Calculations with PET-OMAD-S in UPET yield the formation energy and elastic constant C33 for 8 crystals of space group R3m. These values make up the table.

| crystal | formation energy (eV/atom) | C33 (GPa) |
|---|---|---|
| BaSiGe | -0.3528 | 113.5 |
| Sc2AlIn2N5 | -0.9788 | 392.4 |
| BeCdSeS | -0.6915 | 141.5 |
| ZnHg7Te5Se3 | -0.1776 | 73.1 |
| ZnSnAsP | -0.1056 | 106.6 |
| HfTaVC2 | -0.6149 | 395.7 |
| GaCdSbSe | -0.3427 | 90.2 |
| Ga4In3N7 | -0.2800 | 315.8 |

Crystals with a higher formation energy tend to have a lower elastic constant C33. Ga4In3N7 and BaSiGe form an exception. The formation energy of Ga4In3N7 (-0.2800 eV/atom) is higher than that of BaSiGe (-0.3528 eV/atom). Even so, the elastic constant C33 of Ga4In3N7 (315.8 GPa) is higher than that of BaSiGe (113.5 GPa). Of all crystals in the table, ZnSnAsP has the highest formation energy, at -0.1056 eV/atom. The lowest formation energy belongs to Sc2AlIn2N5, at -0.9788 eV/atom.